## Calculated band gap and electron affinity of films with (11-20) faces

We calculated the band gap and electron affinity of 14 films with (11-20) faces with HSE06 in VASP and give the results in the table. These values rest on structures relaxed earlier with PBEsol.

```json
[
  {"crystal": "Ag6TeO6(11-20)", "crystal structure": "R-3", "film": "5.1 Å", "band gap (eV)": 1.05, "electron affinity (eV)": 4.46},
  {"crystal": "Hg3Te2Se(11-20)", "crystal structure": "P3m1", "film": "9.0 Å", "band gap (eV)": 1.22, "electron affinity (eV)": 4.22},
  {"crystal": "HgTe(11-20)", "crystal structure": "wurtzite", "film": "9.2 Å", "band gap (eV)": 1.47, "electron affinity (eV)": 3.98},
  {"crystal": "Sn2TeS(11-20)", "crystal structure": "R-3m", "film": "4.3 Å", "band gap (eV)": 1.63, "electron affinity (eV)": 3.50},
  {"crystal": "Al4C3(11-20)", "crystal structure": "R-3m", "film": "8.3 Å", "band gap (eV)": 1.68, "electron affinity (eV)": 3.54},
  {"crystal": "Sn2SeS(11-20)", "crystal structure": "R-3m", "film": "4.1 Å", "band gap (eV)": 1.80, "electron affinity (eV)": 3.43},
  {"crystal": "HgZnTe2(11-20)", "crystal structure": "R3m", "film": "6.7 Å", "band gap (eV)": 1.83, "electron affinity (eV)": 3.68},
  {"crystal": "AlInSbP(11-20)", "crystal structure": "P3m1", "film": "8.5 Å", "band gap (eV)": 2.01, "electron affinity (eV)": 3.52},
  {"crystal": "Hg2SeS(11-20)", "crystal structure": "P3m1", "film": "6.4 Å", "band gap (eV)": 2.01, "electron affinity (eV)": 4.18},
  {"crystal": "ScInN2(11-20)", "crystal structure": "–", "film": "7 Å, Sc at the surface", "band gap (eV)": 2.34, "electron affinity (eV)": 2.90},
  {"crystal": "Al2GaP3(11-20)", "crystal structure": "P3m1", "film": "3.9 Å", "band gap (eV)": 2.87, "electron affinity (eV)": 3.49},
  {"crystal": "MgCdSe2(11-20)", "crystal structure": "R3m", "film": "4.3 Å", "band gap (eV)": 3.38, "electron affinity (eV)": 3.31},
  {"crystal": "LaGdO3(11-20)", "crystal structure": "–", "film": "7 Å, La at the surface", "band gap (eV)": 3.56, "electron affinity (eV)": 0.95},
  {"crystal": "Sr4Ca6S5F10(11-20)", "crystal structure": "–", "film": "10 Å, Sr at the surface", "band gap (eV)": 3.57, "electron affinity (eV)": 1.05}
]
```

The band gap is largest for Sr4Ca6S5F10(11-20) (3.57 eV) and smallest for Ag6TeO6(11-20) (1.05 eV). Crystals with a larger electron affinity mostly have a smaller band gap, though not in every case. Compare Hg2SeS(11-20) and Sn2TeS(11-20): the electron affinity is 4.18 eV for Hg2SeS(11-20) and 3.50 eV for Sn2TeS(11-20), while the band gap is 2.01 eV and 1.63 eV. So here the larger electron affinity goes with the larger band gap. Al4C3(11-20) and Al2GaP3(11-20) have nearly the same electron affinity, 3.54 eV and 3.49 eV, yet their band gaps clearly differ: 1.68 eV and 2.87 eV. Taking only the 5 crystals that contain tellurium, the mean band gap comes to 1.44 eV, against 2.58 eV for the remaining ones.